## Computed longitudinal speed of sound, estimated Vickers hardness and density for crystals that contain phosphorus

The table lists the longitudinal speed of sound, estimated Vickers hardness and density of 11 crystals that contain phosphorus, calculated with MACE-MPA-0+D3(BJ) in MACE 0.3.16.

| crystal | structure | longitudinal speed of sound (km/s) | estimated Vickers hardness (GPa) | density (g/cm³) |
|---|---|---|---|---|
| In6SbAs4P | Cm | 4.0 | 3.3 | 5.44 |
| In5SbAs2P2 | I-4m2 | 4.1 | 3.2 | 5.26 |
| Ga4Sb2AsP | Pm | 4.6 | 5.1 | 5.23 |
| In2BP3 | Imm2 | 4.9 | 3.9 | 4.58 |
| AlIn2AsP2 | P3m1 | 5.1 | 4.5 | 4.43 |
| Al2GaIn4P7 | R3m | 5.6 | 5.3 | 4.05 |
| Al2Ga6P7N | Pm | 6.2 | 6.3 | 3.85 |
| Al5InP6 | P3m1 | 7.1 | 5.9 | 2.86 |
| Al3AsP2 | P3m1 | 7.3 | 6.1 | 2.88 |
| Al6GaP7 | Cm | 7.7 | 6.5 | 2.64 |
| Al8AsP7 | Cm | 7.8 | 6.5 | 2.58 |

Longitudinal speed of sound and density are negatively correlated in this set: crystals whose longitudinal speed of sound is higher mostly have a lower density. One exception concerns Al3AsP2 and Al5InP6. The longitudinal speed of sound is higher for Al3AsP2 (7.3 km/s) than for Al5InP6 (7.1 km/s), whereas the density is higher for Al3AsP2 (2.88 g/cm³) than for Al5InP6 (2.86 g/cm³).

Among these crystals, In6SbAs4P has the highest density (5.44 g/cm³) and Al8AsP7 the lowest density (2.58 g/cm³). Separating the 3 crystals that contain antimony from the others gives mean densities of 5.31 g/cm³ and 3.48 g/cm³, respectively.